**Results for point defects in crystals that contain zinc: maximum atomic spin moment and maximum gap near the Fermi level**

The table below lists the maximum atomic spin moment and maximum gap near the Fermi level of 13 point defects in crystals that contain zinc, all of which I calculated with WC in SIESTA. Before these calculations, I had relaxed the crystal structures with r2SCAN.

```
crystal     crystal structure                        defect  max. spin moment of an atom (μB)  max. gap near the Fermi level (eV)
Zn2Si2GeO8               C2/m  Si vacancy, cell of 25 atoms                             0.798                                 2.4
ZnTe              zinc blende    Re-doped, cell of 32 atoms                             0.741                                 0.8
ZnSnP2                  I-42d    Nb-doped, cell of 32 atoms                             0.666                                 0.4
MgZnSn4O10               Amm2                          5% N                             0.661                                 0.8
MgZn2CdO4                  Pm                       6.25% N                             0.574                                 0.4
ZnIn4CdO8               F-43m                       6.25% N                             0.565                                 0.3
Mg2ZnSe2S               I-4m2                        20% As                             0.545                                 1.4
ZnGa2O4                spinel  Zn vacancy, cell of 27 atoms                             0.475                                 2.3
Mg4ZnO5                  C2/m    Ag-doped, cell of 30 atoms                             0.387                                 1.8
K2MgZnF6                Fm-3m                      14.3% Tl                             0.373                                 3.1
Mg2ZnHgO4                Amm2  Zn vacancy, cell of 31 atoms                             0.341                                 1.1
ZnO               zinc blende    Ag-doped, cell of 32 atoms                             0.248                                 0.5
Zn4GeSnO8               F-43m  Zn vacancy, cell of 27 atoms                             0.218                                 1.0
```

The maximum atomic spin moment ranges from 0.218 μB for the Zn vacancy in Zn4GeSnO8 to 0.798 μB for the Si vacancy in Zn2Si2GeO8. Comparing the maximum atomic spin moment with the maximum gap near the Fermi level, I did not see a consistent pattern in these crystals.